**Calculated values: band gap, density and volume per atom of crystals of space group P4/nmm that contain oxygen**

All values in the table were calculated with PBEsol in GPAW and give the band gap, density and volume per atom of 9 crystals of space group P4/nmm that contain oxygen.

```
crystal     band gap (eV)  density (g/cm³)  volume per atom (Å³)
Na2BH4ClO4          4.662            2.130                 10.41
RbAgO               0.504            4.653                 24.90
ZnSnO2              0.000            5.432                 16.51
TaPO5               3.683            5.787                 11.97
WO3                 0.520            6.926                 13.90
NaBiTeO             0.194            7.074                 22.04
LaNiAsO             0.000            7.093                 16.89
LaCoAsO             0.000            7.156                 16.75
LaFeBiO             0.000            8.565                 20.34
```

Where the density is higher, the band gap is mostly smaller. Compared with ZnSnO2, NaBiTeO has the higher density (7.074 g/cm³ against 5.432 g/cm³), yet its band gap is larger, at 0.194 eV against 0.000 eV. TaPO5 is a further exception: its density is higher than that of RbAgO (5.787 g/cm³ vs. 4.653 g/cm³), yet its band gap is larger than that of RbAgO (3.683 eV vs. 0.504 eV).